Calculated elastic constant C44, elastic constant C12 and elastic constant C11 of elemental crystals

For 6 elemental crystals, we calculated the elastic constant C44, elastic constant C12 and elastic constant C11 with vdW-DF-cx, using VASP. The results are collected in the table below.

| crystal | C44 (GPa) | C12 (GPa) | C11 (GPa) |
|---|---|---|---|
| Ni | 142 | 179 | 303.8 |
| Pd | 75 | 181 | 241.1 |
| Rh | 208 | 208 | 463.0 |
| Pt | 75 | 250 | 348.9 |
| Al | 37 | 61 | 119.1 |
| In | 11 | 42 | 42.4 |

The elastic constant C44 is highest for Rh (208 GPa) and lowest for In (11 GPa). Crystals with a higher elastic constant C44 tend to have a higher elastic constant C11 as well, though not necessarily without exceptions. One exception is given by Ni and Pt: the elastic constant C44 is higher for Ni (142 GPa) than for Pt (75 GPa), while the elastic constant C11 is lower for Ni (303.8 GPa) than for Pt (348.9 GPa).